## Distance to the site's neighbours and change in volume per atom of point defects in crystals that contain tantalum

The table contains 14 point defects in crystals that contain tantalum together with their distance to the site's neighbours and change in volume per atom, which were calculated with LDA in the unnamed plane-wave code.

| crystal | crystal structure | defect | mean distance to neighbours (Å) | change in volume (%) |
|---|---|---|---|---|
| TaNb2VO10 | Amm2 | 12.5% Ti | 1.863 | -0.63 |
| Cs2RbTaO8 | I-42m | F-doped, cell of 24 atoms | 2.028 | 2.38 |
| Ta3NbO10 | Pm | 5% F | 2.049 | 0.73 |
| TaC | rock salt | Sc-doped, cell of 54 atoms | 2.233 | 0.15 |
| YTaC2 | R-3m | Nb-doped, cell of 28 atoms | 2.234 | 0.08 |
| Ta2Nb4C3 | Cm | Zr-doped, cell of 27 atoms | 2.242 | 0.99 |
| Ta2NbN3 | R32 | Zr-doped, cell of 24 atoms | 2.250 | 0.95 |
| Hf3TaNb2N6 | P3m1 | 5.56% S | 2.366 | 2.44 |
| TiTa3C3 | R3m | 16.7% P | 2.474 | 5.30 |
| Ti2TaNi6Pt3 | Pmm2 | 8.33% Cu | 2.624 | 0.56 |
| TiTaW2Mo4 | R-3m | Mn-doped, cell of 32 atoms | 2.663 | -0.73 |
| TaRe | Cmmm | Hf-doped, cell of 32 atoms | 2.752 | 0.35 |
| TaAl3 | I4/mmm | 20% Zr | 2.826 | 1.99 |
| TiTaAl2 | C2/m | Pb-doped, cell of 36 atoms | 2.885 | 1.38 |

Of all the crystals in the table, TiTa3C3 with 16.7% P had the largest change in volume per atom (5.30 %), and Mn-doped TiTaW2Mo4 had the smallest change in volume per atom (-0.73 %). Within this set of crystals, change in volume per atom and distance to the site's neighbours showed no clear connection.